Crystals of space group P3m1: mean nearest-neighbour distance, longitudinal speed of sound and Debye temperature

Below are mean nearest-neighbour distance, longitudinal speed of sound and Debye temperature of 12 crystals of space group P3m1, all computed with PBEsol in Quantum ESPRESSO.

| crystal | mean nearest-neighbour distance (Å) | longitudinal speed of sound (km/s) | elastic Debye temperature (K) |
|---|---|---|---|
| InSiCN | 1.895 | 7.38 | 600 |
| GaAlN2 | 1.909 | 8.57 | 726 |
| ScGa2InO6 | 2.011 | 6.69 | 469 |
| TaMoN | 2.119 | 5.77 | 410 |
| HfMoN | 2.143 | 5.89 | 458 |
| Be5CdSe6 | 2.251 | 5.16 | 366 |
| ZnBeSe2 | 2.281 | 4.93 | 336 |
| ZnBeTeSe | 2.329 | 4.53 | 299 |
| Al3As2P | 2.411 | 6.35 | 421 |
| MgHgS2 | 2.479 | 3.99 | 208 |
| ZnCdSe2 | 2.492 | 3.86 | 215 |
| MgCd2TeS2 | 2.560 | 3.94 | 203 |

By and large, the crystals with the higher Debye temperature are those with the smaller mean nearest-neighbour distance. Compare Al3As2P with Be5CdSe6. With 421 K, Al3As2P has the higher Debye temperature (against 366 K), yet its mean nearest-neighbour distance of 2.411 Å is larger than the 2.251 Å of Be5CdSe6. The largest mean nearest-neighbour distance belongs to MgCd2TeS2 (2.560 Å), the smallest to InSiCN (1.895 Å).